### Computed minimum direct gap and ionisation energy for a set of films with (100) faces

Here the minimum direct gap and ionisation energy of 14 films with (100) faces are shown. Each value was calculated in Quantum ESPRESSO, with PBEsol as the method. The structures were not relaxed in these calculations. They had already been relaxed with PBE.

```
crystal         crystal structure                    film  minimum direct gap (eV)  ionisation energy (eV)
SiO2(100)                  rutile                   6.4 Å                     4.55                    8.73
Si3GeO8(100)                 Cmmm                   9.1 Å                     2.87                    7.77
TiO2(100)                  rutile                  13.9 Å                     2.18                    7.60
ZrO2(100)                  Pca2_1                  13.3 Å                     3.59                    7.25
ZrHfTi2O8(100)              I-4m2                  10.2 Å                     3.05                    7.08
YTaO4(100)                  I-4m2                   4.0 Å                     4.73                    7.07
Hf2SO3(100)                     –  10 Å, S at the surface                     1.97                    6.62
Nb2O5(100)                   C2/m                  12.9 Å                     2.37                    5.90
HfNF(100)                  Pmn2_1                   5.0 Å                     2.16                    5.90
HfO2(100)                P4_2/nmc                  10.8 Å                     3.92                    5.88
GeSe2(100)                   Fdd2                  12.7 Å                     1.15                    5.46
Ge3Sn(100)                 Pmn2_1         8.4 Å, H-capped                     1.14                    4.71
SnPbSe2(100)               P4/nmm                   8.7 Å                     0.84                    4.51
SiGe(100)                    C2/m        11.9 Å, H-capped                     0.83                    4.41
```

The smallest minimum direct gap in this set, 0.83 eV, belongs to SiGe(100), and the largest minimum direct gap, 4.73 eV, belongs to YTaO4(100). When the crystals are compared in pairs, the one with the higher ionisation energy usually also has the larger minimum direct gap. The trend does not hold everywhere. Compared with HfO2(100), TiO2(100) has a higher ionisation energy (7.60 eV against 5.88 eV), but its minimum direct gap is smaller (2.18 eV against 3.92 eV). The 9 crystals that contain oxygen have a mean minimum direct gap of 3.25 eV. For the others, a mean of 1.22 eV is found.